**Calculated density of states near the Fermi level and degree of spin polarisation near the Fermi level of crystals of space group R-3c**

The density of states near the Fermi level and degree of spin polarisation near the Fermi level given below for 11 crystals of space group R-3c were obtained from PBEsol calculations performed with GPAW.

```
crystal,DOS within 0.2 eV of the Fermi level (states/eV per atom),degree of spin polarisation (%)
VBO3,0.420,100.00
InFeO3,0.594,47.80
TiBO3,0.633,99.99
LaFeO3,0.535,62.82
YTiO3,0.413,67.12
Fe2O3,0.780,98.99
NiAsO3,0.377,42.73
FeCO3,0.890,100.00
LaVO3,0.561,96.37
CoF3,0.919,63.81
NiCl3,0.640,4.41
```

CoF3 shows the highest density of states near the Fermi level of all entries, 0.919 states/eV per atom. At the other end of the range lies NiAsO3, with 0.377 states/eV per atom. The data do not reveal any clear connection between the degree of spin polarisation near the Fermi level and the density of states near the Fermi level. With a degree of spin polarisation near the Fermi level of 99.99 % for TiBO3 and 100.00 % for FeCO3, the two crystals are almost equal in this respect, but the density of states near the Fermi level is 0.633 states/eV per atom for TiBO3 and 0.890 states/eV per atom for FeCO3.